Data: lattice parameter c and formation energy of crystals of space group Fmmm

10 crystals of space group Fmmm, lattice parameter c and formation energy. All values calculated with r2SCAN+SOC in the unnamed code.

| crystal | c (Å) | formation energy (eV/atom) |
|---|---|---|
| In3Ru2Pb | 9.1660 | 0.00 |
| TaMoSi | 8.6014 | -0.44 |
| TaW2Si6 | 13.7035 | -0.31 |
| NbW2Si6 | 13.7105 | -0.34 |
| TiMoSi | 8.5948 | -0.58 |
| TaNbSi | 8.7470 | -0.63 |
| W2MoSi6 | 13.6108 | -0.35 |
| HfMoSi | 8.9716 | -0.51 |
| HfTaSi | 9.0743 | -0.70 |
| ZrMoSi | 9.0762 | -0.53 |

The table shows a tendency toward a higher formation energy in crystals with a larger lattice parameter c. One exception: HfTaSi, with lattice parameter c 9.0743 Å, has a formation energy of -0.70 eV/atom, while TaMoSi, with lattice parameter c 8.6014 Å, has -0.44 eV/atom. So HfTaSi has the larger lattice parameter c but its formation energy is lower. Lattice parameter c shows no steady trend down the group in the series TiMoSi 8.5948 Å, ZrMoSi 9.0762 Å, HfMoSi 8.9716 Å. For In3Ru2Pb and ZrMoSi, lattice parameter c is almost the same (9.1660 Å, 9.0762 Å), while formation energy is clearly not (0.00 eV/atom, -0.53 eV/atom). Of the crystals listed, NbW2Si6 has the largest lattice parameter c and TiMoSi the smallest.